Refractive index, static permittivity, effective electron mass and density of crystals that contain fluorine

The table below has 6 crystals that contain fluorine in it. The columns are refractive index, static permittivity, effective electron mass and density. None of it is measured. It all comes from PBE runs in Quantum ESPRESSO.

```
crystal      structure  long-wavelength refractive index  static relative permittivity  electron mass (mₑ)  density (g/cm³)
CsRbCd2F6        Fm-3m                               1.6                          13.7               0.421             4.97
TlF        zinc blende                               1.8                           8.4               0.570             6.39
CdF2              Pbcn                               1.6                           8.4               0.423             5.29
Rb2CaMgF6        Fm-3m                               1.5                           8.2               0.489             3.62
CdF2            rutile                               1.6                           7.5               0.432             5.17
RbKMg2F6         Fm-3m                               1.5                           7.0               0.496             3.48
```

Which crystal has the highest density? That's TlF, at 6.39 g/cm³. The lowest belongs to RbKMg2F6, at 3.48 g/cm³. Now compare the refractive index with the density. A higher refractive index mostly comes with a higher density. There are 3 crystals here that contain rubidium. On average their density is 4.02 g/cm³, against 5.62 g/cm³ for the remaining ones.